For 8 crystals that contain nitrogen, the electronic permittivity and mean nearest-neighbour distance were calculated with PBE+D3(BJ) using VASP 6.6.1, and the results are given below.

| crystal | electronic relative permittivity | mean nearest-neighbour distance (Å) |
|---|---|---|
| LiH2N (Fddd) | 2.81 | 1.28 |
| HfNCl (R-3m) | 5.17 | 2.31 |
| LiH2N (P-42_1m) | 3.02 | 1.29 |
| NaH2N (P4_2/ncm) | 2.95 | 1.39 |
| HfBrN (Pmmn) | 5.41 | 2.33 |
| ZrHfBr2N2 (Pmm2) | 5.62 | 2.33 |
| LiH2N (I-4) | 2.79 | 1.28 |
| SnPN3 (Amm2) | 4.98 | 1.73 |

- In general, a higher electronic permittivity goes with a larger mean nearest-neighbour distance in this table, although the relation does not hold for every pair.
- Against this tendency, the mean nearest-neighbour distance of LiH2N (P-42_1m) (1.29 Å) is smaller than that of NaH2N (1.39 Å), even though the electronic permittivity of LiH2N (P-42_1m) (3.02) is higher than that of NaH2N (2.95).
- The electronic permittivity ranges from 2.79 for LiH2N (I-4) to 5.62 for ZrHfBr2N2.
- Averaged over the 4 crystals that contain hydrogen, the electronic permittivity is 2.89. For the other crystals the average is 5.29.